# Calculated Young's modulus, maximum zone-centre phonon frequency without LO shift and formation energy of crystals of space group C2/m that contain carbon

Included here are 17 crystals of space group C2/m that contain carbon, each with its Young's modulus, maximum zone-centre phonon frequency without LO shift and formation energy. The calculations were carried out in the unnamed code at the PBEsol level.

| crystal | Young's modulus (GPa) | max. phonon at Γ, no LO shift (cm⁻¹) | formation energy (eV/atom) |
|---|---|---|---|
| Hf2TiNbC4 | 488 | 715.5 | −0.895 |
| Zr2Ta5C7 | 533 | 668.3 | −0.782 |
| SrScC4 | 109 | 1722.3 | −0.007 |
| TiNbCN | 482 | 668.9 | −1.206 |
| Ta2WC3 | 561 | 707.6 | −0.398 |
| ZrTa4C5 | 547 | 652.3 | −0.756 |
| ZnCd2C3N6 | 75 | 2024.2 | 0.039 |
| Mo6C5 | 321 | 767.9 | −0.039 |
| Y2C3N6 | 119 | 2081.5 | −0.845 |
| Ta6C5 | 462 | 732.1 | −0.719 |
| Ta8Nb2C5 | 362 | 682.1 | −0.643 |
| Ti6C5 | 410 | 720.0 | −0.935 |
| Mg2ZnC3N6 | 76 | 2095.7 | −0.451 |
| TaNb3V2C6 | 521 | 725.6 | −0.571 |
| SrHfC4 | 132 | 1596.2 | 0.030 |
| Zr6C5 | 356 | 638.8 | −0.916 |
| Hf2V2CN3 | 398 | 734.5 | −1.265 |

In most cases, the entries with a higher Young's modulus are those with a lower maximum zone-centre phonon frequency without LO shift. TaNb3V2C6 and Zr6C5 go against this tendency. The Young's modulus of TaNb3V2C6 is higher (521 GPa compared with 356 GPa), but its maximum zone-centre phonon frequency without LO shift, at 725.6 cm⁻¹, is higher than the 638.8 cm⁻¹ of Zr6C5. Averaged over the 6 entries that contain tantalum, the Young's modulus is 498 GPa, compared with 270 GPa for the rest. At 561 GPa, the Young's modulus of Ta2WC3 is the highest in the table, whereas that of ZnCd2C3N6, at 75 GPa, is the lowest.